### Nitrogen-doped crystals that contain sulfur compared by change in volume per atom and distance to the site's neighbours

Here are 9 nitrogen-doped crystals that contain sulfur, each with its change in volume per atom and distance to the site's neighbours. None of these numbers is measured. They come from PBEsol calculations that I ran in Quantum ESPRESSO.

```
crystal     crystal structure                                                              defect  change in volume (%)  mean distance to neighbours (Å)
Be3CdSe3S                 R3m                                           N-doped, cell of 32 atoms                  -3.3                             1.66
ZnS                    P6_3mc                                           N-doped, cell of 32 atoms                  -3.0                             1.96
CdS               zinc blende                                           N-doped, cell of 32 atoms                  -3.0                             2.16
VTl3S4                  I-43m                                           N-doped, cell of 32 atoms                  -2.7                             1.65
Zr3HfSi4S4               I4mm                                           N-doped, cell of 24 atoms                  -2.2                             2.50
ScTlS2               P6_3/mmc                                           N-doped, cell of 32 atoms                  -2.2                             2.06
Zr2CS                P6_3/mmc                                           N-doped, cell of 32 atoms                  -2.0                             2.50
YCuSO                    Pmm2  N-doped, +1.6% biaxial strain in the (001) plane, cell of 32 atoms                   0.3                             2.08
ScBiSO2                 P-6m2                                           N-doped, cell of 30 atoms                   0.6                             2.79
```

Crystals with a larger change in volume per atom mostly turn out to have a larger distance to the site's neighbours as well. The rule does not hold for N-doped YCuSO compared with N-doped Zr3HfSi4S4. Its change in volume per atom is larger (0.3 % versus -2.2 %), but its distance to the site's neighbours is smaller (2.08 Å versus 2.50 Å). If I sort the table by change in volume per atom, N-doped ScBiSO2 comes out on top at 0.6 % and N-doped Be3CdSe3S at the bottom at -3.3 %.